Calculations with SevenNet-l3i5, carried out in SevenNet, provide the shear modulus, transverse speed of sound, mean nearest-neighbour distance and Poisson's ratio of the 14 crystals that contain arsenic listed in the table below.

| crystal | shear modulus (GPa) | transverse speed of sound (km/s) | mean nearest-neighbour distance (Å) | Poisson's ratio |
|---|---|---|---|---|
| Mg14SiAs (Amm2) | 7.92 | 1.944 | 2.9717 | 0.3915 |
| Zr3As4 (I-43d) | 41.13 | 2.426 | 2.8266 | 0.3644 |
| Y4SbAsS3 (P-6m2) | 18.41 | 2.027 | 2.8141 | 0.3613 |
| In8Sb6AsP (Imm2) | 14.82 | 1.673 | 2.7546 | 0.3386 |
| Al3GaIn2Sb3As3 (Cm) | 20.70 | 2.095 | 2.5856 | 0.3201 |
| Al5InSb2As4 (C222) | 24.38 | 2.447 | 2.5564 | 0.3157 |
| TaWMoAsP2 (Cm) | 72.86 | 2.633 | 2.4869 | 0.3239 |
| Al4As3P (Cm) | 32.98 | 3.151 | 2.4308 | 0.2999 |
| Al4As3P (Pmm2) | 33.16 | 3.159 | 2.4291 | 0.3003 |
| AlGa4SbAsP3 (Cm) | 34.43 | 2.825 | 2.4213 | 0.2750 |
| AlB2As3 (Imm2) | 43.69 | 3.054 | 2.1406 | 0.2579 |
| AsNO (I2_12_12_1) | 25.42 | 2.628 | 1.7670 | 0.2389 |
| Al3BiAs2O12 (C2) | 16.63 | 2.080 | 1.7496 | 0.2422 |
| AlAsO4 (P3_221) | 24.14 | 2.762 | 1.7154 | 0.1884 |

- On the whole, the Poisson's ratio is higher where the mean nearest-neighbour distance is larger.
- Al3GaIn2Sb3As3 departs from this tendency: its mean nearest-neighbour distance is larger than that of TaWMoAsP2 (2.5856 Å against 2.4869 Å), yet its Poisson's ratio is lower (0.3201 against 0.3239).
- Among these crystals, the mean nearest-neighbour distance is largest for Mg14SiAs (2.9717 Å) and smallest for AlAsO4 (1.7154 Å).